For 11 point defects in crystals that contain germanium, the density of states near the Fermi level and defect formation energy were calculated with PBE using VASP. The results are given in the table.

| crystal | crystal structure | defect | DOS within 0.4 eV of the Fermi level (states/eV per atom) | defect formation energy (eV) |
|---|---|---|---|---|
| GeSn3C2 | P3m1 | Cu interstitial, cell of 25 atoms | 0.225 | 1.1 |
| WMo3Si4Ge4 | P4mm | W-on-Mo antisite (next to 5 Ge and 5 Si), cell of 24 atoms | 0.203 | 0.6 |
| GeSn | P3m1 | Sn vacancy (next to 4 Ge), cell of 31 atoms | 0.285 | 1.7 |
| NiPd2IrGe2 | P2_1/m | Pd-on-Ge antisite (next to 3 Ir, 1 Ni and 5 Pd), cell of 24 atoms | 0.563 | 2.1 |
| FeCu2GeS4 | I-42m | Fe-on-Ge antisite, cell of 32 atoms | 0.497 | 0.6 |
| Si2GeSn | P3m1 | Ge-on-Si antisite (next to 1 Ge and 3 Si), cell of 36 atoms | 0.128 | -0.1 |
| SiGeSn | P3m1 | Ge vacancy (next to 1 Ge and 3 Sn), cell of 23 atoms | 0.247 | 1.5 |
| V4GeS8 | F-43m | S vacancy (4-fold site), cell of 25 atoms | 0.494 | 1.6 |
| Ge | R-3 | Ge vacancy (site 1 of 2), cell of 31 atoms | 0.250 | 1.2 |
| SiGe2C | P3m1 | Ge-on-C antisite, cell of 36 atoms | 0.144 | -1.7 |
| WMoSi3Ge | P2_1/m | Si-on-W antisite, cell of 24 atoms | 0.327 | 4.3 |

In general, the defect formation energy is higher where the density of states near the Fermi level is higher. Compared with the Ge vacancy in SiGeSn, the Fe-on-Ge antisite in FeCu2GeS4 has a higher density of states near the Fermi level (0.497 states/eV per atom against 0.247 states/eV per atom) and nevertheless a lower defect formation energy (0.6 eV against 1.5 eV). With 4.3 eV, the defect formation energy of the Si-on-W antisite in WMoSi3Ge is the highest in the set. With -1.7 eV, that of the Ge-on-C antisite in SiGe2C is the lowest.

Only neutral defects are considered, with the pure elements as reservoirs for the exchanged atoms.